Lattice parameter c and volume per atom of crystals of space group Pbca that contain oxygen

We start with a table of 6 crystals of space group Pbca that contain oxygen. Its columns show the lattice parameter c and volume per atom, each calculated with VASP at the r2SCAN level.

| crystal | c (Å) | volume per atom (Å³) |
|---|---|---|
| GeO2 | 5.300 | 9.7 |
| TiO2 | 5.457 | 10.8 |
| WO2 | 5.699 | 11.1 |
| SnO2 | 5.748 | 12.7 |
| ZrO2 | 5.781 | 13.4 |
| WO3 | 7.657 | 13.7 |

Sorting the table by lattice parameter c puts the crystals in precisely the same order as sorting it by volume per atom.